The 6 crystals of two elements in the table below were treated with PBE in CP2K 2026.2, and their calculated maximum atomic spin moment, degree of spin polarisation near the Fermi level, Fermi velocity and density of states near the Fermi level are listed. The structures were not relaxed in this step but had already been optimised with LDA.

| crystal | max. spin moment of an atom (μB) | degree of spin polarisation (%) | mean Fermi velocity (×10⁵ m/s) | DOS within 0.2 eV of the Fermi level (states/eV per atom) |
|---|---|---|---|---|
| FeO (rock salt) | 3.736 | 98.62 | 3.41 | 0.56 |
| Ni2Pt (I4/mmm) | 0.682 | 67.28 | 3.09 | 1.40 |
| Co2Pd (CdI2 type) | 1.763 | 58.92 | 4.08 | 0.78 |
| MnFe3 (P4/mmm) | 2.308 | 40.90 | 2.79 | 0.90 |
| MnW3 (R-3m) | 1.868 | 39.89 | 4.64 | 0.77 |
| MnPt3 (Cu3Au type) | 4.029 | 27.34 | 4.43 | 0.74 |

At 4.029 μB, the maximum atomic spin moment of MnPt3 is the largest in the set. The smallest value, 0.682 μB, belongs to Ni2Pt. The maximum atomic spin moment broadly decreases as the density of states near the Fermi level increases across the table. The comparison of MnFe3 with Co2Pd runs counter to this trend. Although MnFe3 has the higher density of states near the Fermi level of the two (0.90 states/eV per atom against 0.78 states/eV per atom), its maximum atomic spin moment is larger (2.308 μB against 1.763 μB).